Calculated density and mean nearest-neighbour distance of crystals of space group Cm that contain tellurium

Listed here are density and mean nearest-neighbour distance for 8 crystals of space group Cm that contain tellurium. They were obtained from calculations with LAMMPS 22 Jul 2025 at the bond-order level. Mean atomic masses in the table are derived from the formulae, not from the calculations.

```
crystal	density (g/cm³)	mean nearest-neighbour distance (Å)	mean atomic mass (u)
Cd6TeSe5	5.804	2.627	99.74
Cd4TeSe3	5.819	2.635	101.77
Cd2TeSe	5.848	2.666	107.85
ZnCdTe2	5.876	2.666	108.25
Cd3Te2Se	5.859	2.708	111.90
ZnCd2Te3	5.879	2.691	112.17
Cd4Te3Se	5.853	2.711	113.93
ZnCd3Te4	5.872	2.709	114.13
```

A larger mean nearest-neighbour distance mostly goes with a higher mean atomic mass in this set. A counterexample is Cd3Te2Se against ZnCd2Te3: its mean nearest-neighbour distance is larger (2.708 Å against 2.691 Å), but its mean atomic mass of 111.90 u is lower than the 112.17 u of ZnCd2Te3. The mean nearest-neighbour distance ranges from 2.627 Å for Cd6TeSe5 to 2.711 Å for Cd4Te3Se.